Worked example: gap between filled and empty levels, substitution energy and maximum atomic spin moment of point defects in crystals that contain silicon

Here we look at 9 point defects in crystals that contain silicon. Their gap between filled and empty levels, substitution energy and maximum atomic spin moment were calculated with r2SCAN, using the unnamed plane-wave code, and are collected in the table.

```
crystal     crystal structure                                                               defect  gap between filled and empty levels (eV)  substitution energy (eV)  max. spin moment of an atom (μB)
MgSiN2                 Pna2_1                                           Mn-doped, cell of 32 atoms                                     3.194                     1.424                               4.1
Ni2SiO4                spinel                                           Pt-doped, cell of 28 atoms                                     0.792                     4.370                               1.7
Si3N4                  P6_3/m                                           Pd-doped, cell of 42 atoms                                     0.527                     8.958                               0.7
MgCu2SiSe4             Pmn2_1                                           Cl-doped, cell of 32 atoms                                     0.690                     0.640                               0.3
YScSiO5                    C2                                            F-doped, cell of 32 atoms                                     0.416                     2.223                               0.3
SiGe                    P-6m2  N-doped, +0.8% biaxial strain in the (0001) plane, cell of 36 atoms                                     0.000                     1.900                               0.2
ZnCu2SiS4              Pmn2_1                                           Sb-doped, cell of 32 atoms                                     0.236                     2.660                               0.2
CdSiAs2                 I-42d                                           Au-doped, cell of 40 atoms                                     0.000                     1.147                               0.1
Mg2SiSnO6                  R3                                           Al-doped, cell of 40 atoms                                     0.000                     1.761                               0.1
```

Averaged over the 3 crystals that contain magnesium, the gap between filled and empty levels is 1.295 eV, against 0.329 eV for the remaining crystals. If we order the crystals by gap between filled and empty levels, the maximum atomic spin moment mostly increases along the list as well. A case that runs against it is Cl-doped MgCu2SiSe4, whose gap between filled and empty levels of 0.690 eV exceeds the 0.527 eV of Pd-doped Si3N4, while its maximum atomic spin moment of 0.3 μB is smaller than the value for Pd-doped Si3N4, 0.7 μB.